**Minimum direct gaps across crystals that contain zinc**

8 crystals that contain zinc listed. Their minimum direct gaps were calculated with r2SCAN, run in VASP 6.6.1. Relaxation was done separately, with LDA. Not computed: mean atomic mass. It is fixed by the formula.

| crystal | structure | minimum direct gap (eV) | mean atomic mass (u) |
|---|---|---|---|
| ZnCdO2 | P-4m2 | 0.362 | 52.45 |
| ZnPbTeSe | P3m1 | 1.423 | 119.79 |
| ZnCd6S7 | I-4m2 | 1.752 | 68.88 |
| MgZnTe2 | P3m1 | 2.045 | 86.22 |
| Mg3Zn5O8 | Pm | 2.111 | 32.99 |
| MgZn3CdS5 | R3m | 2.385 | 49.32 |
| MgZnO2 | P4/mmm | 3.966 | 30.42 |
| Mg2ZnO3 | P-3m1 | 4.196 | 27.00 |

Crystals with a larger minimum direct gap mostly have a lower mean atomic mass. Not without exceptions. MgZnTe2 and ZnCdO2 go against this. Minimum direct gap: 2.045 eV for MgZnTe2, 0.362 eV for ZnCdO2. Mean atomic mass: 86.22 u for MgZnTe2, 52.45 u for ZnCdO2. So MgZnTe2 has the larger minimum direct gap but the higher mean atomic mass. Mg2ZnO3 has the largest minimum direct gap in the table, 4.196 eV. ZnCdO2 has the smallest, 0.362 eV.